### Volume per atom and density of crystals of space group F-43m that contain nitrogen: calculated values

Calculations with PBE in the unnamed code provided the volume per atom and density of the 10 crystals of space group F-43m that contain nitrogen collected in the following table. The mean atomic mass requires no calculation of the crystal, since it is fixed by the chemical formula.

```
crystal  mean atomic mass (u)  volume per atom (Å³)  density (g/cm³)
Li4SiN                     12                  20.9             0.93
C5N                        12                   8.2             2.49
MgSi4N                     25                  14.6             2.85
Si5N                       26                  14.3             3.00
Mg4TiN                     27                  27.5             1.60
ScAl4N                     28                  21.5             2.15
Mg5ZrN2                    30                  22.4             2.23
Ga5N                       60                  23.6             4.25
Ge6N                       64                  26.0             4.10
ZnSn4N                     92                  26.1             5.89
```

The largest volume per atom in the table belongs to Mg4TiN, with 27.5 Å³. The smallest volume per atom is that of C5N, with 8.2 Å³. Crystals with a higher mean atomic mass generally have a larger volume per atom as well, although the relation is not strict. A counterexample is provided by Ga5N and Mg4TiN. With a mean atomic mass of 60 u, Ga5N exceeds the 27 u of Mg4TiN in this respect, yet its volume per atom is smaller: 23.6 Å³, as opposed to 27.5 Å³ for Mg4TiN. The 3 crystals that contain silicon have a mean volume per atom of 16.6 Å³, while the remaining crystals have a mean of 22.2 Å³.